Below, density of states near the Fermi level, work function, surface energy and mean nearest-neighbour distance for 10 films with (111) faces. All of it was calculated in VASP at the r2SCAN level.

| crystal | crystal structure | film | DOS within 0.2 eV of the Fermi level (states/eV per atom) | work function (eV) | surface energy (J/m²) | mean nearest-neighbour distance (Å) |
|---|---|---|---|---|---|---|
| Ni(111) | fcc | 8.1 Å | 1.2 | 4.9 | 2.12 | 2.44 |
| Ru(111) | fcc | 8.7 Å | 1.6 | 4.9 | 2.59 | 2.58 |
| Rb2SbCl6(111) | Fm-3m | 17.5 Å | 0.4 | 5.3 | 0.08 | 2.74 |
| Pd(111) | fcc | 17.9 Å | 2.2 | 5.3 | 1.53 | 2.76 |
| Al(111) | fcc | 11.7 Å | 0.5 | 4.2 | 0.94 | 2.82 |
| YGa3(111) | Cu3Au type | 7.3 Å | 0.6 | 4.0 | 1.00 | 2.88 |
| AgAu3(111) | Cu3Au type | 7.0 Å | 0.5 | 5.0 | 0.92 | 2.90 |
| ThTl3(111) | Cu3Au type | 5.5 Å | 1.0 | 3.5 | 0.81 | 3.12 |
| Sn(111) | fcc | 8.2 Å | 0.4 | 3.6 | 0.28 | 3.15 |
| Sr(111) | bcc | 8.1 Å | 1.6 | 2.5 | 0.47 | 4.05 |

A larger work function usually comes with a smaller mean nearest-neighbour distance here, with some exceptions. The trend fails for Pd(111) and Ni(111). Pd(111) leads in work function, 5.3 eV to 4.9 eV, and yet its mean nearest-neighbour distance of 2.76 Å is larger than the 2.44 Å of Ni(111).